**Densities of states at the Fermi level of crystals of two elements**

Listed here are 6 crystals of two elements together with their densities of states at the Fermi level. The calculations used WC as implemented in Elk 10.4.9. The structures used here had earlier been relaxed with PBE. Unlike the other columns, the mean atomic mass needs no calculation beyond the formula.

| crystal | structure | mean atomic mass (u) | DOS at the Fermi level (states/eV per atom) |
|---|---|---|---|
| TaN | WC type | 97.48 | 0.0 |
| NbN | WC type | 53.46 | 0.1 |
| ZrN | rock salt | 52.62 | 0.3 |
| TaN | rock salt | 97.48 | 0.4 |
| WN | WC type | 98.92 | 0.5 |
| NiCu | I4_1/amd | 61.12 | 1.0 |

Of all entries, NiCu has the highest density of states at the Fermi level (1.0 states/eV per atom) and TaN (WC type) the lowest (0.0 states/eV per atom). Across these crystals, knowing the mean atomic mass says little about the density of states at the Fermi level. Similar mean atomic masses (97.48 u for TaN (WC type), 98.92 u for WN) do not bring similar densities of states at the Fermi level here: 0.0 states/eV per atom against 0.5 states/eV per atom.